Calculated volume per atom, maximum atomic spin moment and formation energy of crystals that contain zirconium

Calculations with PBE, performed in VASP, provide the volume per atom, maximum atomic spin moment and formation energy of 10 crystals that contain zirconium, which are shown in the table.

```
crystal               volume per atom (Å³)  max. spin moment of an atom (μB)  formation energy (eV/atom)
Zr4Ni3As8 (P-4m2)                    17.27                               0.0                       -0.77
Zr6Ni16Si7 (Fm-3m)                   12.95                               0.0                       -0.78
Zr5CoSb9 (P4/n)                      23.22                               0.0                       -0.53
Zr4CoSb (P4/mcc)                     20.89                               0.0                       -0.39
Zr4Cd5Co2 (P2/m)                     20.38                               0.0                       -0.22
ZrFeAs (Pnma)                        15.32                               0.6                       -0.78
ZrTi6Co3Pt18 (P-3m1)                 15.07                               1.0                       -0.78
ZrVBi3Sb (Pnnm)                      25.45                               1.3                       -0.07
ZrTi2RuO8 (Immm)                     11.33                               1.4                       -2.57
ZrTl6Co6 (Immm)                      17.65                               1.5                        0.39
```

A higher formation energy usually goes together with a larger volume per atom in this table. Not every pair follows this rule. With 0.39 eV/atom against -0.53 eV/atom, ZrTl6Co6 has a higher formation energy than Zr5CoSb9, but its volume per atom is smaller: 17.65 Å³ compared with 23.22 Å³.